What follows are the calculated volume per atom and formation energy of 7 crystals that contain phosphorus. The method was PBE, and the program was VASP 6.6.1. The mean atomic mass comes from the formula alone, not from the calculations.

| crystal | volume per atom (Å³) | formation energy (eV/atom) | mean atomic mass (u) |
|---|---|---|---|
| Cs2NiP2 (Cmcm) | 30.65 | −0.47 | 77.3 |
| PbSb2P2I2 (R3m) | 29.25 | 0.09 | 109.5 |
| MgGeBiP (R3m) | 26.40 | −0.01 | 84.2 |
| SnP (rock salt) | 21.84 | −0.02 | 74.8 |
| Hf3CoNi2P3 (Amm2) | 13.96 | −1.03 | 89.4 |
| Y2TaPO8 (Cm) | 11.85 | −2.86 | 43.1 |
| Ti2Co12P7 (P-6) | 11.27 | −0.73 | 48.6 |

At the top of the volume per atom scale sits Cs2NiP2, with 30.65 Å³. At the bottom sits Ti2Co12P7, with 11.27 Å³. As a rule, the volume per atom is larger where the formation energy is higher. The tendency does not hold for MgGeBiP and Cs2NiP2. Of the two, MgGeBiP has the higher formation energy, at −0.01 eV/atom compared with −0.47 eV/atom. But its volume per atom of 26.40 Å³ is smaller than the 30.65 Å³ of Cs2NiP2.